## Table of density of states near the Fermi level and maximum atomic spin moment for films that contain iron

The table lists the density of states near the Fermi level and maximum atomic spin moment of 13 films that contain iron, which we calculate with PBEsol in Quantum ESPRESSO 7.5.

| crystal | crystal structure | film | DOS within 0.2 eV of the Fermi level (states/eV per atom) | max. spin moment of an atom (μB) |
|---|---|---|---|---|
| Fe2PdRu(110) | P4/mmm | 8.4 Å | 1.36 | 3.06 |
| FeNiB2(010) | Amm2 | 8.6 Å | 0.57 | 1.81 |
| NbZn2Fe(110) | P4/mmm | 7.7 Å | 0.65 | 2.55 |
| Fe3CoNiPt(110) | P4mm | 7.5 Å | 0.95 | 2.94 |
| FeSe(10-10) | – | 10 Å, Se at the surface | 1.12 | 2.25 |
| Fe2RuPb(110) | Heusler | 8.7 Å | 1.13 | 2.59 |
| Fe3Ni2Pt(100) | Pmma | 3.6 Å | 1.01 | 2.99 |
| Fe2Si(10-10) | P-3m1 | 13.5 Å | 0.70 | 2.56 |
| TiFeRu2(110) | – | 9 Å, Fe at the surface | 0.78 | 3.02 |
| AlIn2Fe4(001) | – | 10 Å, In at the surface | 0.74 | 2.33 |
| MnFeNi2(110) | Pmmm | 8.1 Å | 1.13 | 3.34 |
| FeB(110) | I4_1/amd | 5.1 Å | 0.67 | 1.87 |
| Fe2CoNi(110) | P4/mmm | 4.1 Å | 0.74 | 2.88 |

Sorting the rows by maximum atomic spin moment shows that the density of states near the Fermi level mostly grows along with it, so a larger maximum atomic spin moment tends to mean a higher density of states near the Fermi level. Fe2CoNi(110) and FeSe(10-10) go against this tendency: Fe2CoNi(110) has the larger maximum atomic spin moment (2.88 μB against 2.25 μB), yet its density of states near the Fermi level is lower, 0.74 states/eV per atom against 1.12 states/eV per atom.